This exercise uses calculated data for 6 crystals of space group P6_3/mmc. The table gives band gap, volume per atom and isotopically pure lattice thermal conductivity at 300 K, obtained with rVV10 in VASP.

| crystal | band gap (eV) | volume per atom (Å³) | lattice thermal conductivity at 300 K, single isotopes (W/(m K)) |
|---|---|---|---|
| WTe2 | 0.799 | 26.82 | 14.10 |
| MoTe2 | 0.673 | 26.71 | 14.59 |
| MoSe2 | 0.777 | 21.42 | 28.79 |
| WSe2 | 0.916 | 21.52 | 32.50 |
| MoS2 | 0.822 | 18.49 | 64.55 |
| WS2 | 0.947 | 18.63 | 146.59 |

There is a general trend between the isotopically pure lattice thermal conductivity at 300 K and the volume per atom. It is not strict, but a higher isotopically pure lattice thermal conductivity at 300 K mostly means a smaller volume per atom. An example against the trend is WSe2 compared with MoSe2. With 32.50 W/(m K) against 28.79 W/(m K), WSe2 has the higher isotopically pure lattice thermal conductivity at 300 K. Its volume per atom, however, is larger: 21.52 Å³ against 21.42 Å³.